**Band gap, ionisation energy and electron affinity of sheets that contain sulfur**

Each of the 6 sheets that contain sulfur in this table has its band gap, ionisation energy and electron affinity from an rSCAN calculation run in VASP 6.6.1. All geometries had first been relaxed with r2SCAN+D3(BJ), a different method from the one used here.

```
crystal	form	band gap (eV)	ionisation energy (eV)	electron affinity (eV)
SnS2	3 layers	1.789	7.110	5.32
W2SeS3	2 layers	1.377	5.115	3.74
Hf2SnS6	2 layers	1.347	6.947	5.60
HfSeS	2 layers	1.125	6.201	5.08
Hf3Se5S	2 layers	0.984	6.035	5.05
Hf2TiS6	2 layers	0.829	6.540	5.71
```

A larger electron affinity generally goes with a higher ionisation energy here, although individual crystals may not follow it. The rule does not hold for every pair. Hf2TiS6 has a larger electron affinity than SnS2 (5.71 eV against 5.32 eV), yet a lower ionisation energy (6.540 eV against 7.110 eV).